## Computed density, volume per atom and shortest interatomic distance of selected elemental crystals

For 10 elemental crystals, density, volume per atom and shortest interatomic distance were computed at the PBEsol level using the unnamed plane-wave code and are summarized in the table.

```json
[
  {"crystal": "Lu", "structure": "hcp", "density (g/cm³)": 10.57, "volume per atom (Å³)": 27.55, "shortest distance (Å)": 3.34},
  {"crystal": "Na", "structure": "diamond", "density (g/cm³)": 0.73, "volume per atom (Å³)": 52.34, "shortest distance (Å)": 3.24},
  {"crystal": "Y", "structure": "diamond", "density (g/cm³)": 3.72, "volume per atom (Å³)": 39.85, "shortest distance (Å)": 2.96},
  {"crystal": "Ag", "structure": "fcc", "density (g/cm³)": 10.75, "volume per atom (Å³)": 16.66, "shortest distance (Å)": 2.87},
  {"crystal": "Au", "structure": "hcp", "density (g/cm³)": 19.20, "volume per atom (Å³)": 17.04, "shortest distance (Å)": 2.86},
  {"crystal": "Pd", "structure": "P6_3/mmc", "density (g/cm³)": 12.12, "volume per atom (Å³)": 14.61, "shortest distance (Å)": 2.73},
  {"crystal": "Ge", "structure": "I4/mmm", "density (g/cm³)": 4.98, "volume per atom (Å³)": 24.21, "shortest distance (Å)": 2.45},
  {"crystal": "Se", "structure": "P3_121", "density (g/cm³)": 5.44, "volume per atom (Å³)": 24.11, "shortest distance (Å)": 2.44},
  {"crystal": "Si", "structure": "diamond", "density (g/cm³)": 2.33, "volume per atom (Å³)": 20.05, "shortest distance (Å)": 2.35},
  {"crystal": "Ru", "structure": "diamond", "density (g/cm³)": 8.57, "volume per atom (Å³)": 19.58, "shortest distance (Å)": 2.33}
]
```

Among the listed crystals, volume per atom is largest for Na (52.34 Å³) and smallest for Pd (14.61 Å³). A higher density is mostly accompanied by a smaller volume per atom. For Lu and Si the trend does not hold: Lu has the higher density (10.57 g/cm³, 2.33 g/cm³ for Si), and its volume per atom of 27.55 Å³ is larger than the 20.05 Å³ of Si. Density is the mean atomic mass divided by the volume per atom. For Lu the mean atomic mass is 175 u, against 28 u for Si, which makes Lu denser despite its larger volume per atom.